# Overview of Young's modulus and elastic constant C11 in crystals of space group P4/mmm

For 18 crystals of space group P4/mmm, the Young's modulus and elastic constant C11 were calculated with PBEsol using VASP, and the results are given below.

| crystal | Young's modulus (GPa) | C11 (GPa) |
|---|---|---|
| TaCo2Ag | 280.34 | 353 |
| InPt5P | 187.75 | 311 |
| Hf2NiRu | 182.71 | 302 |
| TaNbAg2 | 110.47 | 286 |
| NbCu | 157.87 | 263 |
| Ta2Cu | 143.77 | 254 |
| HgPt | 112.64 | 248 |
| Ti3Ni2Mo | 134.81 | 242 |
| ZnCdO2 | 146.85 | 234 |
| Al5CoNi4 | 200.95 | 226 |
| ZnNiCu2 | 190.50 | 221 |
| TiIn | 156.62 | 190 |
| NaCdO2 | 112.25 | 149 |
| CsZn4AsN2 | 67.18 | 138 |
| CaMg2SbN | 137.82 | 138 |
| CoAuSn4 | 68.19 | 125 |
| LiInSe | 37.41 | 53 |
| Tl2IBr | 19.34 | 29 |

Most crystals with a higher Young's modulus also show a higher elastic constant C11, although the pattern is not strict. Compare ZnNiCu2 and TaNbAg2: the Young's modulus is 190.50 GPa for ZnNiCu2 and 110.47 GPa for TaNbAg2, yet the elastic constant C11 of ZnNiCu2, 221 GPa, is lower than that of TaNbAg2, 286 GPa.